### Computed band gaps in crystals of space group R3m that contain tellurium

For this exercise I calculated the band gaps of 8 crystals of space group R3m that contain tellurium with PBE, running ABINIT 10.8.3, and collected the results in the table below. Before these calculations, I relaxed the crystal structures with a different method, PBEsol. Unlike the other columns, the mean atomic mass needs no calculation beyond the formula.

| crystal | mean atomic mass (u) | band gap (eV) |
|---|---|---|
| AuSbTe2 | 143.48 | 0.000 |
| Hg4Te3Se | 158.02 | 0.000 |
| SnPb4TeS4 | 120.33 | 0.234 |
| Ge3SnTe2Se2 | 93.72 | 0.342 |
| Cd5Te4S | 110.45 | 0.354 |
| MgCdTe2 | 97.98 | 1.385 |
| Zn3BeTe4 | 89.44 | 1.708 |
| Rb2TeBr3Cl3 | 71.62 | 2.172 |

A higher mean atomic mass tends to come with a smaller band gap here, although the pattern is not strict. Compare Cd5Te4S with Ge3SnTe2Se2: with mean atomic mass values of 110.45 u and 93.72 u, the mean atomic mass of Cd5Te4S is higher. Its band gap, however, is larger, at 0.354 eV against 0.342 eV.